# Minimum direct gap, ionisation energy and electron affinity of films with (111) faces

For 8 films with (111) faces, the minimum direct gap, ionisation energy and electron affinity were calculated with HSE06 using VASP 6.6.1, and the results are collected in the table below. Each structure had already been relaxed with PBE, and these calculations were performed on the resulting geometries.

```
crystal        crystal structure                     film  minimum direct gap (eV)  ionisation energy (eV)  electron affinity (eV)
Rb2TiCl6(111)              Fm-3m                   17.7 Å                      3.6                     7.7                    4.11
BaF2(111)               fluorite                    3.6 Å                      7.3                     8.6                    1.25
Sr3H4Cl2(111)                  –  10 Å, Cl at the surface                      4.5                     7.1                    4.00
Ag2O(111)                  Pn-3m                    8.3 Å                      1.5                     5.8                    4.35
Cu2O(111)                  Pn-3m                    9.9 Å                      1.8                     5.8                    3.92
Rb2SnBr6(111)              Fm-3m                   12.7 Å                      2.5                     7.3                    4.72
Cs2TeCl6(111)              Fm-3m                   12.5 Å                      3.8                     6.7                    3.08
MgTe2(111)                  Pa-3                   12.3 Å                      1.4                     6.1                    4.68
```

The largest electron affinity in the table belongs to Rb2SnBr6(111) (4.72 eV). The smallest electron affinity belongs to BaF2(111) (1.25 eV). The minimum direct gap and the electron affinity broadly move in opposite directions: entries whose minimum direct gap is larger mostly have an electron affinity that is smaller. An exception is Rb2TiCl6(111) compared with Cu2O(111): although the minimum direct gap of Rb2TiCl6(111) is larger (3.6 eV against 1.8 eV), its electron affinity is larger (4.11 eV against 3.92 eV). The comparison of Rb2SnBr6(111) with Ag2O(111) gives a further counter-example. The minimum direct gap of Rb2SnBr6(111) is larger (2.5 eV versus 1.5 eV), yet its electron affinity is larger, at 4.72 eV as opposed to 4.35 eV.